Here are 8 crystals that contain magnesium with their volume per atom, Fermi velocity and formation energy. The values come from optB88-vdW calculations run in SIESTA.

```json
[
  {"crystal": "MgCu", "structure": "CsCl type", "volume per atom (Å³)": 15.465, "mean Fermi velocity (×10⁵ m/s)": 11.841, "formation energy (eV/atom)": -0.125},
  {"crystal": "MgCuPdSn", "structure": "F-43m", "volume per atom (Å³)": 16.921, "mean Fermi velocity (×10⁵ m/s)": 10.889, "formation energy (eV/atom)": -0.360},
  {"crystal": "MgPb3", "structure": "P-6m2", "volume per atom (Å³)": 30.212, "mean Fermi velocity (×10⁵ m/s)": 10.815, "formation energy (eV/atom)": -0.011},
  {"crystal": "MgAgPdSn", "structure": "F-43m", "volume per atom (Å³)": 18.505, "mean Fermi velocity (×10⁵ m/s)": 10.209, "formation energy (eV/atom)": -0.385},
  {"crystal": "LiMgPdSn", "structure": "F-43m", "volume per atom (Å³)": 17.451, "mean Fermi velocity (×10⁵ m/s)": 9.589, "formation energy (eV/atom)": -0.586},
  {"crystal": "LiMgAgSn", "structure": "F-43m", "volume per atom (Å³)": 19.287, "mean Fermi velocity (×10⁵ m/s)": 9.264, "formation energy (eV/atom)": -0.255},
  {"crystal": "LiMgAuSn", "structure": "F-43m", "volume per atom (Å³)": 18.952, "mean Fermi velocity (×10⁵ m/s)": 8.543, "formation energy (eV/atom)": -0.399},
  {"crystal": "LaMg", "structure": "CsCl type", "volume per atom (Å³)": 30.686, "mean Fermi velocity (×10⁵ m/s)": 3.772, "formation energy (eV/atom)": -0.100}
]
```

As a rule, though with exceptions, the Fermi velocity is lower where the volume per atom is larger. MgPb3 and LiMgPdSn go against this. MgPb3 has the larger volume per atom of the two (30.212 Å³ against 17.451 Å³), yet its Fermi velocity is higher: 10.815 ×10⁵ m/s against 9.589 ×10⁵ m/s. The highest Fermi velocity belongs to MgCu (11.841 ×10⁵ m/s), the lowest to LaMg (3.772 ×10⁵ m/s). With volume per atom values of 30.212 Å³ and 30.686 Å³, MgPb3 and LaMg are almost level. Their Fermi velocity is not, at 10.815 ×10⁵ m/s for MgPb3 and 3.772 ×10⁵ m/s for LaMg.